For 7 crystals of space group P312 the lattice parameter a and density were computed with PET-OMat-S, using UPET, and the results are listed below. Unlike the other columns, the mean atomic mass does not depend on the calculations. It is given by the formula.

```
crystal    mean atomic mass (u)  a (Å)  density (g/cm³)
TaAl10W                      53  4.938            5.546
SrBiSbO6                     57  5.508            5.965
Al7Pt3WMo                    88  4.970            9.513
CaMoSnO6                     39  5.341            4.690
KMgNiIO6                     34  5.251            3.646
Al10WMo                      46  4.891            4.943
TaNbAl10                     45  4.983            4.614
```

Looking at the lattice parameter a, the range runs from 4.891 Å for Al10WMo up to 5.508 Å for SrBiSbO6. Comparing the lattice parameter a with the mean atomic mass across the table, no obvious trend shows up.